Computed outward shift of the neighbours, gap between filled and empty levels and defect formation energy of point defects in crystals that contain oxygen

Values of outward shift of the neighbours, gap between filled and empty levels and defect formation energy were calculated for 13 point defects in crystals that contain oxygen using PBEsol in VASP and are tabulated here.

| crystal | crystal structure | defect | mean outward shift of neighbours (Å) | gap between filled and empty levels (eV) | defect formation energy (eV) |
|---|---|---|---|---|---|
| SiO2 | C2/c | O vacancy (site 3 of 5), cell of 23 atoms | -0.217 | 4.698 | 6.068 |
| Si3GeO8 | C2/m | O vacancy (site 3 of 3), cell of 35 atoms | -0.139 | 3.875 | 5.401 |
| Hf3SnO8 | Immm | O vacancy (site 3 of 3), cell of 23 atoms | -0.128 | 2.013 | 4.901 |
| AlCuO2 | P6_3/mmc | O vacancy, cell of 31 atoms | -0.097 | 1.792 | 5.812 |
| SiGeO4 | Pmmm | Si-on-Ge antisite (site 2 of 2), cell of 36 atoms | -0.067 | 3.006 | -3.223 |
| Li2BiSbO6 | R3 | Li-on-Bi antisite, cell of 40 atoms | -0.058 | 0.000 | 5.274 |
| TiSnO4 | Pmn2_1 | O vacancy (next to 2 Sn and 1 Ti), cell of 23 atoms | -0.008 | 1.097 | 3.867 |
| CsInO2 | P6_3/mmc | O vacancy, cell of 31 atoms | -0.004 | 0.411 | 4.383 |
| NaClO4 | Cmcm | Na vacancy, cell of 35 atoms | 0.032 | 0.000 | 5.511 |
| Al2O3 | R3m | Al vacancy (5-fold site), cell of 34 atoms | 0.049 | 0.000 | 3.824 |
| ZnGa2O4 | spinel | Zn-on-Ga antisite, cell of 28 atoms | 0.051 | 0.000 | 2.961 |
| Mg2Ga3InO8 | R-3m | Mg vacancy, cell of 27 atoms | 0.121 | 0.000 | 8.873 |
| HfO2 | I4_1/amd | Hf vacancy, cell of 29 atoms | 0.193 | 0.224 | 18.433 |

Crystals with a larger gap between filled and empty levels tend to have a smaller outward shift of the neighbours, though not without exception. The tendency does not hold for the Hf vacancy in HfO2 and the Li-on-Bi antisite in Li2BiSbO6. Although the Hf vacancy in HfO2 has a larger gap between filled and empty levels (0.224 eV against 0.000 eV), its outward shift of the neighbours is larger (0.193 Å against -0.058 Å). Of the crystals listed, 3 contain silicon. Their mean gap between filled and empty levels is 3.860 eV, while the others average 0.554 eV. The energies refer to neutral defects and to exchange of atoms with the pure elements.